For this sheet I ran PBEsol calculations in the unnamed code on 11 nickel-doped crystals. The table gives the resulting density of states near the Fermi level and change in volume per atom.

| crystal | crystal structure | defect | DOS within 0.4 eV of the Fermi level (states/eV per atom) | change in volume (%) |
|---|---|---|---|---|
| CuPd | CsCl type | Ni-doped, cell of 32 atoms | 1.1 | −0.91 |
| Ir3Mo | P6_3/mmc | Ni-doped, cell of 24 atoms | 0.7 | −0.83 |
| NbN | WC type | Ni-doped, cell of 36 atoms | 0.2 | −0.75 |
| Ru | fcc | Ni-doped, cell of 27 atoms | 1.0 | −0.68 |
| Nb3Pt | Pm-3n | Ni-doped, cell of 32 atoms | 1.1 | −0.65 |
| Ru2B3 | P6_3/mmc | Ni-doped, cell of 40 atoms | 0.2 | −0.60 |
| TaCo3 | Cu3Au type | Ni-doped, cell of 32 atoms | 1.1 | 0.11 |
| TaCo6Mo | P-6m2 | Ni-doped, cell of 24 atoms | 0.9 | 0.18 |
| TiCo2 | cubic Laves | Ni-doped, cell of 24 atoms | 1.4 | 0.19 |
| ZrTi2Cr2N5 | R3m | Ni-doped, cell of 40 atoms | 0.5 | 0.21 |
| MnCo2Sn | Heusler | Ni-doped, cell of 32 atoms | 0.4 | 0.46 |

Among these crystals, the change in volume per atom of Ni-doped MnCo2Sn is largest, at 0.46 %, while that of Ni-doped CuPd is smallest, at −0.91 %. The change in volume per atom and the density of states near the Fermi level do not appear to be related in any clear way here.